The following table contains calculated effective hole mass, band gap and effective electron mass for 16 crystals of four elements. The calculations used PBEsol+U as implemented in VASP 6.6.1. The crystal structures were relaxed beforehand with PBE, a different method from the one used for these values. Unlike the other columns, the mean atomic mass is obtained directly from the formula and not from the calculations.

```
crystal             hole mass (mₑ)  mean atomic mass (u)  band gap (eV)  electron mass (mₑ)
Zn3Cd4Te6Se (R3m)            0.190                 106.5          0.418                 0.1
Mg2Zn3Te3Se2 (R3m)           0.302                  78.5          0.728                 0.1
MgZn2Cd3O6 (Cm)              0.349                  49.0          0.422                 0.1
Zn3Be2Te3Se2 (R3m)           0.286                  75.5          0.894                 0.1
Ca2Zn3Te3Se2 (R3m)           0.455                  81.7          0.617                 0.1
Zn5CdSeS5 (P3m1)             0.433                  56.5          1.294                 0.2
MgZn4CdO6 (Cm)               0.660                  41.2          0.923                 0.2
BaSn2PbO6 (Amm2)             1.530                  67.8          0.631                 0.2
ZrHfGe2O8 (Pm)               1.784                  45.2          1.738                 0.4
CrAgSeS (R3m)                0.457                  67.7          0.387                 0.4
Lu2AlGaO6 (R3)               2.323                  54.3          4.046                 0.4
TiSnPb2O6 (R3m)              0.831                  67.7          2.561                 0.4
LaGa2BiO6 (R32)              1.498                  58.3          2.311                 0.4
Gd2AlGaO6 (R-3)              1.041                  50.7          4.521                 0.5
LaSc2BiO6 (R32)              3.836                  53.4          1.828                 0.5
BaTi2SnO6 (P4mm)             0.702                  44.8          1.794                 1.0
```

The largest and smallest values of the effective hole mass are those of LaSc2BiO6 (3.836 mₑ) and Zn3Cd4Te6Se (0.190 mₑ). Crystals with a larger effective electron mass generally have a larger effective hole mass as well. BaTi2SnO6 departs from this tendency: its effective electron mass is larger than that of ZrHfGe2O8 (1.0 mₑ against 0.4 mₑ), yet its effective hole mass is smaller (0.702 mₑ against 1.784 mₑ). Averaged over the 7 crystals that contain zinc, the effective hole mass is 0.382 mₑ. Over the other crystals it is 1.556 mₑ.

Calculations of this kind do not establish whether all of these crystals can be synthesized, and some of them exist only hypothetically.